### Calculated volume per atom and Fermi velocity of crystals that contain titanium

I run OFR2 calculations in VASP for 12 crystals that contain titanium, and the table shows the resulting volume per atom and Fermi velocity.

```
crystal   structure  volume per atom (Å³)  mean Fermi velocity (×10⁵ m/s)
Zr2TiIn      P4/mmm                20.915                           2.853
TiTe      NiAs type                20.813                           2.093
TiTe        WC type                20.777                           1.991
Zr2TiZn      P4/mmm                19.108                           2.569
Hf2TiN         Cmmm                16.116                           3.066
ZrTi2C         Cmmm                15.698                           2.834
TiAl3    Cu3Au type                15.330                           5.212
TiPd           Pmma                15.192                           3.111
ZrTi2N         Cmmm                14.927                           3.600
TiS       NiAs type                14.588                           2.665
Ti2AlC         R-3m                13.793                           4.169
ZrTiCN          R3m                11.108                           6.594
```

Zr2TiIn has the largest volume per atom in the table, 20.915 Å³, and ZrTiCN the smallest, 11.108 Å³. I see a tendency for the Fermi velocity to be lower in crystals whose volume per atom is larger. Compare Zr2TiIn with Zr2TiZn. The volume per atom is 20.915 Å³ for Zr2TiIn and 19.108 Å³ for Zr2TiZn. The Fermi velocity is 2.853 ×10⁵ m/s and 2.569 ×10⁵ m/s. So Zr2TiIn has the larger volume per atom and yet the higher Fermi velocity. I find the same kind of exception when I compare Hf2TiN with TiS. With 16.116 Å³ against 14.588 Å³, Hf2TiN has the larger volume per atom, and still its Fermi velocity is higher: 3.066 ×10⁵ m/s, where TiS gives 2.665 ×10⁵ m/s. Of the crystals in the table, 3 contain carbon. Their mean volume per atom is 13.533 Å³, against 17.530 Å³ for the others. TiAl3 and TiPd have nearly the same volume per atom, 15.330 Å³ and 15.192 Å³, but their Fermi velocity differs clearly: 5.212 ×10⁵ m/s against 3.111 ×10⁵ m/s.